Runs in VASP with PBEsol gave the work function and density of states near the Fermi level of the 16 films that contain silicon listed in the table.

```
crystal,crystal structure,film,work function (eV),DOS within 0.2 eV of the Fermi level (states/eV per atom)
Ti2SiC(010),Pmc2_1,4.7 Å,4.42,0.88
TiMoSi2(110),P2_1/m,9.2 Å,3.77,0.63
ScCuSi(10-10),P-62m,21.9 Å,3.19,0.26
LaFeSi(100),P4/nmm,8.1 Å,3.28,1.28
NiSi2P3(010),–,"11 Å, P at the surface",5.54,0.44
Fe3Si(110),Fm-3m,3.9 Å,4.83,1.10
W2Si3Ge(010),Cmmm,7.9 Å,4.46,0.58
V3Si4As2(001),C222,19.3 Å,4.36,0.52
Ba2Ca3Al5Si5(11-20),–,"10 Å, Ba at the surface",3.17,0.49
Si3C(11-20),R3m,6.6 Å,4.81,0.34
CoCuSi4(11-20),R-3m,7.7 Å,4.64,0.32
FeSi(110),–,"14 Å, Fe at the surface",5.03,0.40
CoSi2(111),–,"12 Å, Si at the surface",5.05,0.52
NiSi(001),Pnma,13.8 Å,4.47,0.38
NbSi3C4(11-20),P3m1,4.7 Å,4.63,0.24
NbSi2C3(11-20),P3m1,7.9 Å,4.23,0.25
```

LaFeSi(100) came out with the highest density of states near the Fermi level (1.28 states/eV per atom), while NbSi3C4(11-20) had the lowest density of states near the Fermi level (0.24 states/eV per atom). No clear relation between the density of states near the Fermi level and the work function was seen in this table.